## Calculated elastic constant C11, volume per atom and bulk modulus for crystals that contain germanium

Using MACE 0.3.16 at the MACE-MPA-0 level, we computed the elastic constant C11, volume per atom and bulk modulus of 12 crystals that contain germanium. The table collects these results.

| crystal | C11 (GPa) | volume per atom (Å³) | bulk modulus (GPa) |
|---|---|---|---|
| Ge3Sn (P-4m2) | 93.6 | 26.1 | 57 |
| SiGe2Sn (P-4m2) | 88.8 | 25.0 | 57 |
| Si8Ge7C (F-43m) | 100.7 | 20.3 | 68 |
| Zr4NiPt3Ge4 (R3m) | 245.1 | 19.2 | 164 |
| LaFePtGe2 (I-4m2) | 155.3 | 18.8 | 87 |
| GaRu3Ge2 (P6/mmm) | 196.2 | 16.9 | 152 |
| HfGeN2O (I4mm) | 166.2 | 15.5 | 136 |
| Zr3Co3SiGe2 (P-6) | 242.3 | 15.4 | 168 |
| Ti3Co3Si2Ge (P-62m) | 265.3 | 13.3 | 182 |
| TiCd2GeO6 (R3) | 264.4 | 12.1 | 144 |
| Ni3Ge (Cu3Au type) | 267.7 | 11.4 | 189 |
| Fe6Ge2C (P-62m) | 243.5 | 11.0 | 164 |

- Crystals with a higher bulk modulus mostly have a higher elastic constant C11 as well, although this is a tendency rather than a strict rule.
- A counterexample is found in Zr3Co3SiGe2 and TiCd2GeO6: 168 GPa against 144 GPa in bulk modulus, so Zr3Co3SiGe2 has the higher bulk modulus, but 242.3 GPa against 264.4 GPa in elastic constant C11, so its elastic constant C11 is lower.
- The elastic constant C11 ranges from 88.8 GPa for SiGe2Sn to 267.7 GPa for Ni3Ge.

Calculations of this kind do not tell us whether all of these crystals can be made, and some of them exist only on paper.